## Data for crystals that contain yttrium: mean nearest-neighbour distance and density

This table contains calculated mean nearest-neighbour distance and density for 18 crystals that contain yttrium. Method: CHGNet 0.3.0+D3(BJ). Code: the chgnet package. Mean atomic mass: computed from the formula, independent of the calculations.

```
crystal               mean nearest-neighbour distance (Å)  density (g/cm³)  mean atomic mass (u)
YAl2N3 (P3m1)                                        1.94              4.0                    31
YAl2In2N5 (Cm)                                       1.99              5.3                    44
LaYTaNbO8 (P2)                                       2.00              6.7                    52
YAuO2 (P6_3/mmc)                                     2.09              8.0                    79
Y2GaN3 (P3m1)                                        2.11              5.0                    48
YF3 (ReO3 type)                                      2.19              2.9                    36
YSc2InN4 (I-4m2)                                     2.25              5.9                    44
YSc3In2N6 (C2/m)                                     2.26              6.1                    45
LaYO3 (P3m1)                                         2.34              6.1                    55
Y2TeO2 (I4/mmm)                                      2.47              6.0                    67
YClO (P4/nmm)                                        2.51              4.6                    47
YNiBi (half-Heusler)                                 2.78              8.9                   119
Rb2YAgCl6 (Fm-3m)                                    2.84              3.3                    58
KYS2 (R-3m)                                          2.85              3.2                    48
Cs2NaYCl6 (Fm-3m)                                    2.87              3.2                    59
YPdBi (half-Heusler)                                 2.88              9.2                   135
YPtBi (half-Heusler)                                 2.89             11.0                   164
Ba2YGaTe5 (Cmc2_1)                                   2.93              5.8                   119
```

Of the crystals listed, Ba2YGaTe5 has the largest mean nearest-neighbour distance (2.93 Å) and YAl2N3 the smallest (1.94 Å). Crystals with a higher mean atomic mass tend to have a larger mean nearest-neighbour distance.

The trend does not hold for YAuO2 relative to YClO: mean atomic mass 79 u against 47 u, mean nearest-neighbour distance 2.09 Å against 2.51 Å. The crystal with the higher mean atomic mass thus has the smaller mean nearest-neighbour distance. Replacing one element by the next heavier member of its group raises the mean nearest-neighbour distance each time (YNiBi 2.78 Å, YPdBi 2.88 Å, YPtBi 2.89 Å).